Listed are 14 films with (111) faces together with their surface energy, work function and mean nearest-neighbour distance. The numbers come from calculations with PBEsol, run in Quantum ESPRESSO 7.5.

\begin{tabular}{lrrrrr}
\hline
crystal & crystal structure & film & surface energy (J/m²) & work function (eV) & mean nearest-neighbour distance (Å) \\
\hline
Pt(111) & fcc & 9.0 Å & 1.80 & 5.81 & 2.758 \\
Ir(111) & fcc & 15.5 Å & 2.74 & 5.57 & 2.683 \\
Rb2SbBr6(111) & Fm-3m & 18.4 Å & 0.06 & 5.42 & 2.898 \\
TiPt3(111) & Cu3Au type & 11.3 Å & 2.03 & 5.34 & 2.662 \\
AlPt3(111) & Cu3Au type & 8.9 Å & 1.98 & 5.28 & 2.684 \\
Ru(111) & fcc & 13.0 Å & 2.73 & 5.12 & 2.610 \\
Au(111) & bcc & 17.8 Å & 1.21 & 5.09 & 2.747 \\
Cu(111) & fcc & 6.2 Å & 1.68 & 4.90 & 2.501 \\
RuGe2(111) & fluorite & 13.5 Å & 0.78 & 4.68 & 2.488 \\
Cr(111) & bcc & 7.3 Å & 3.94 & 4.30 & 2.288 \\
Al(111) & fcc & 16.2 Å & 0.96 & 4.10 & 2.838 \\
Fe(111) & bcc & 7.2 Å & 3.21 & 4.08 & 2.348 \\
Nb(111) & bcc & 7.6 Å & 2.65 & 3.80 & 2.669 \\
K(111) & bcc & 12.0 Å & 0.15 & 2.18 & 4.387 \\
\hline
\end{tabular}

- Looking down the table, you will see that a lower surface energy mostly comes with a larger mean nearest-neighbour distance, although not in every case.
- The trend does not hold for Ir(111) compared with RuGe2(111). Although Ir(111) has the larger mean nearest-neighbour distance, 2.683 Å against 2.488 Å, its surface energy of 2.74 J/m² is higher than the 0.78 J/m² of RuGe2(111).
- The largest mean nearest-neighbour distance in the table belongs to K(111), at 4.387 Å. At the other end, Cr(111) has the smallest mean nearest-neighbour distance, at 2.288 Å.